Tin-doped crystals that contain oxygen, calculated gap between filled and empty levels and maximum atomic spin moment

Listed below are 8 tin-doped crystals that contain oxygen with their gap between filled and empty levels and maximum atomic spin moment, as computed with r2SCAN in GPAW.

\begin{tabular}{lrrrr}
\hline
crystal & crystal structure & defect & gap between filled and empty levels (eV) & max. spin moment of an atom (μB) \\
\hline
BPO4 & I-4 & Sn-doped, cell of 48 atoms & 0.73 & 0.286 \\
ScAl2BiO6 & R3 & Sn-doped, cell of 40 atoms & 0.71 & 0.297 \\
LuAl2BiO6 & R3 & Sn-doped, cell of 40 atoms & 0.69 & 0.298 \\
TaPO5 & C2/c & Sn-doped, cell of 28 atoms & 1.46 & 0.502 \\
TaVO5 & Pnma & Sn-doped, cell of 28 atoms & 0.00 & 0.130 \\
YVO4 & I4\_1/amd & Sn-doped, cell of 36 atoms & 0.00 & 0.094 \\
CdSb2O6 & P-31m & Sn-doped, cell of 27 atoms & 0.00 & 0.069 \\
ScAlO3 & R3c & Sn-doped, cell of 40 atoms & 0.66 & 0.217 \\
\hline
\end{tabular}

A larger maximum atomic spin moment tends to accompany a larger gap between filled and empty levels, though not in every case. Sn-doped LuAl2BiO6 departs from this tendency: its maximum atomic spin moment is larger than that of Sn-doped BPO4 (0.298 μB against 0.286 μB), yet its gap between filled and empty levels is smaller (0.69 eV against 0.73 eV).